**Films that contain aluminium, calculated electron affinity, ionisation energy and minimum direct gap**

For 10 films that contain aluminium, we calculated the electron affinity, ionisation energy and minimum direct gap with PBEsol, using VASP 6.6.1. The results are collected in the table below.

```
crystal            crystal structure    film  electron affinity (eV)  ionisation energy (eV)  minimum direct gap (eV)
AlN(110)                 zinc blende   9.3 Å                     3.1                    5.73                    2.909
AlF3(10-10)                     R-3c   4.3 Å                     3.6                    9.96                    6.397
AlIn4Sb2P3(010)                   Cm   4.3 Å                     3.8                    5.27                    1.470
Al2In3P5(11-20)                  R3m   8.1 Å                     4.1                    5.45                    1.580
Al3Ga2Sb4P(11-20)                R3m   8.5 Å                     4.2                    4.86                    1.075
AlIn3P4(11-20)                  P3m1   6.1 Å                     4.4                    5.56                    1.196
Al2GaP3(010)                    Imm2  17.4 Å                     4.5                    5.54                    1.598
GaAlAs2(110)                  Pmn2_1   3.6 Å                     4.8                    5.05                    0.288
AlGa4As4P(100)                 I-4m2   6.0 Å                     5.0                    5.13                    0.686
Al5As2P3(100)                   Imm2   5.9 Å                     5.2                    5.46                    0.491
```

The electron affinity ranges from 3.1 eV for AlN(110) to 5.2 eV for Al5As2P3(100). As a rule, the electron affinity tends to be smaller where the minimum direct gap is larger. Compare Al2GaP3(010) and AlIn4Sb2P3(010): Al2GaP3(010) has a larger minimum direct gap, 1.598 eV against 1.470 eV, and still its electron affinity of 4.5 eV is larger than the 3.8 eV of AlIn4Sb2P3(010). For the 3 entries that contain arsenic, the electron affinity averages 5.0 eV. The remaining entries average 4.0 eV.